Table of minimum direct gap, extinction coefficient at 589 nm and volume per atom: crystals that contain sulfur

Below are minimum direct gap, extinction coefficient at 589 nm and volume per atom of 10 crystals that contain sulfur, all computed with PBEsol in VASP 6.6.1.

| crystal | structure | minimum direct gap (eV) | extinction coefficient at 589 nm | volume per atom (Å³) |
|---|---|---|---|---|
| BeS | P4_2/mnm | 3.75 | 0.000 | 14.85 |
| KHS | Pmc2_1 | 3.04 | 0.000 | 30.67 |
| AlGaTeS2 | Pmm2 | 2.31 | 0.000 | 24.99 |
| NaHS | Pmc2_1 | 3.03 | 0.000 | 21.63 |
| Mg2GaAgS4 | I-42m | 2.07 | 0.012 | 21.71 |
| Zn3Be2TeS4 | R3m | 1.38 | 0.013 | 18.78 |
| CuBSeS | P-4 | 1.50 | 0.045 | 15.15 |
| LaSO | Cmce | 1.94 | 0.058 | 18.85 |
| GaInS3 | Cc | 1.24 | 0.129 | 23.71 |
| ScCuS2 | P-4m2 | 1.77 | 0.767 | 20.32 |

Crystals with a higher extinction coefficient at 589 nm mostly have a smaller minimum direct gap. Against this tendency, the extinction coefficient at 589 nm of LaSO exceeds that of Zn3Be2TeS4 (0.058 against 0.013), while its minimum direct gap is larger: 1.94 eV against 1.38 eV.